# Crystals of the CsCl type, calculated volume per atom and density

For 16 crystals of the CsCl type, the volume per atom and density were calculated with HSE06 using the unnamed plane-wave code. The results are given below. Unlike the other columns, the mean atomic mass follows directly from the formula.

| crystal | volume per atom (Å³) | density (g/cm³) | mean atomic mass (u) |
|---|---|---|---|
| CdPd | 17.2 | 10.6 | 109 |
| GeSe | 20.2 | 6.2 | 76 |
| CoMo | 13.5 | 9.5 | 77 |
| AlFe | 11.4 | 6.0 | 41 |
| VW | 14.3 | 13.7 | 117 |
| GaCo | 11.4 | 9.3 | 64 |
| AlRu | 13.1 | 8.1 | 64 |
| PbSe | 26.4 | 9.0 | 143 |
| TaPd | 16.5 | 14.4 | 144 |
| VCu | 12.7 | 7.5 | 57 |
| SnSe | 24.0 | 6.8 | 99 |
| LiPd | 13.1 | 7.2 | 57 |
| NiGe | 12.6 | 8.7 | 66 |
| AgRu | 15.1 | 11.5 | 104 |
| VRe | 13.6 | 14.4 | 119 |
| AlAg | 16.8 | 6.7 | 67 |

As a rule, though with exceptions, the crystals with a larger volume per atom also have a higher mean atomic mass. GeSe and VRe run against this tendency: GeSe has the larger volume per atom (20.2 Å³ against 13.6 Å³), yet its mean atomic mass is lower (76 u against 119 u). SnSe and TaPd form a further exception: SnSe has the larger volume per atom (24.0 Å³ against 16.5 Å³), yet its mean atomic mass is lower than that of TaPd (99 u against 144 u). The volume per atom of TaPd (16.5 Å³) is close to that of AlAg (16.8 Å³), whereas the mean atomic mass differs markedly, at 144 u and 67 u.